# Table of Fermi velocity and maximum atomic spin moment for crystals of space group Pmmm that contain platinum

Calculations with r2SCAN, performed in VASP, yield the Fermi velocity and maximum atomic spin moment of the 17 crystals of space group Pmmm that contain platinum listed below. Before these calculations, the structures were relaxed with PBEsol.

| crystal | mean Fermi velocity (×10⁵ m/s) | max. spin moment of an atom (μB) |
|---|---|---|
| Mn2NiPt | 7.308 | 3.90 |
| Fe2PdPt | 4.956 | 3.18 |
| CoNiPtRu | 4.180 | 2.14 |
| FeNiPdPt | 4.170 | 3.40 |
| CoAgPtRu | 3.965 | 2.24 |
| FePd2Pt | 3.931 | 3.37 |
| CoCu2Pt | 3.801 | 2.06 |
| AlCoNiPt | 3.736 | 1.82 |
| CoNiPt2 | 3.591 | 2.16 |
| MnFeNiPt | 3.587 | 3.58 |
| CoNiPdPt | 3.523 | 2.22 |
| Co2NiPt | 3.491 | 2.01 |
| FeNi2Pt | 3.418 | 3.14 |
| FeCo2Pt | 3.332 | 2.90 |
| AlFePtRh | 3.331 | 3.26 |
| CoNi2Pt | 3.178 | 2.01 |
| Mn2FePt | 2.943 | 3.33 |

The Fermi velocity gives no reliable indication of the maximum atomic spin moment in this set. With respect to the maximum atomic spin moment, the extremes are Mn2NiPt at 3.90 μB and AlCoNiPt at 1.82 μB. Of the crystals listed, 9 contain cobalt. Their mean maximum atomic spin moment is 2.17 μB, while that of the others is 3.40 μB.